Band gap, effective hole mass and effective electron mass of crystals of space group Imm2

The table lists the band gap, effective hole mass and effective electron mass of 6 crystals of space group Imm2, calculated with revTPSS in VASP. The structures used in these calculations had previously been relaxed with PBEsol. The mean atomic mass is not a calculated result but follows directly from the chemical formula.

| crystal | band gap (eV) | hole mass (mₑ) | electron mass (mₑ) | mean atomic mass (u) |
|---|---|---|---|---|
| TaNbN2 | 0.40 | 0.155 | 0.45 | 75.47 |
| AlIn2Sb3 | 0.47 | 0.082 | 0.03 | 103.65 |
| AlIn2As3 | 0.55 | 0.102 | 0.04 | 80.23 |
| Ga2InAsP2 | 0.90 | 0.157 | 0.07 | 65.19 |
| Nb2Sn2Pb4O13 | 1.46 | 1.133 | 0.34 | 69.52 |
| AlIn2P3 | 1.52 | 0.247 | 0.12 | 58.26 |

The mean atomic mass tends to decrease as the effective hole mass increases: crystals whose effective hole mass is larger mostly have a lower mean atomic mass. An exception is Nb2Sn2Pb4O13: its effective hole mass is larger than that of Ga2InAsP2 (1.133 mₑ against 0.157 mₑ), yet its mean atomic mass is higher (69.52 u against 65.19 u).